# Maximum zone-centre phonon frequency without LO shift and formation energy across a set of crystals that contain tungsten

Using the unnamed code at the PBE level, we computed the maximum zone-centre phonon frequency without LO shift and formation energy of 8 crystals that contain tungsten. The table collects these results.

```json
[
  {"crystal": "CrWO6 (P4mm)", "max. phonon at Γ, no LO shift (cm⁻¹)": 1020.23, "formation energy (eV/atom)": -1.7897},
  {"crystal": "HfWO5 (I4mm)", "max. phonon at Γ, no LO shift (cm⁻¹)": 1001.93, "formation energy (eV/atom)": -2.5806},
  {"crystal": "CrWO6 (P4/mmm)", "max. phonon at Γ, no LO shift (cm⁻¹)": 836.35, "formation energy (eV/atom)": -1.6355},
  {"crystal": "WSO6 (P4/mmm)", "max. phonon at Γ, no LO shift (cm⁻¹)": 795.16, "formation energy (eV/atom)": -0.8824},
  {"crystal": "W2MoN3 (I4/mmm)", "max. phonon at Γ, no LO shift (cm⁻¹)": 621.08, "formation energy (eV/atom)": -0.0622},
  {"crystal": "VW2N3 (Amm2)", "max. phonon at Γ, no LO shift (cm⁻¹)": 600.55, "formation energy (eV/atom)": -0.4697},
  {"crystal": "WN (WC type)", "max. phonon at Γ, no LO shift (cm⁻¹)": 459.86, "formation energy (eV/atom)": -0.0684},
  {"crystal": "WMo (Cmme)", "max. phonon at Γ, no LO shift (cm⁻¹)": 247.12, "formation energy (eV/atom)": 0.0038}
]
```

In most cases, the crystal with the higher formation energy has the lower maximum zone-centre phonon frequency without LO shift. CrWO6 (P4mm) and HfWO5 go against this. The formation energy is higher for CrWO6 (P4mm) (-1.7897 eV/atom) than for HfWO5 (-2.5806 eV/atom), whereas the maximum zone-centre phonon frequency without LO shift of CrWO6 (P4mm), 1020.23 cm⁻¹, is higher than that of HfWO5, 1001.93 cm⁻¹. No crystal in the table exceeds WMo in formation energy (0.0038 eV/atom), and none falls below HfWO5 (-2.5806 eV/atom).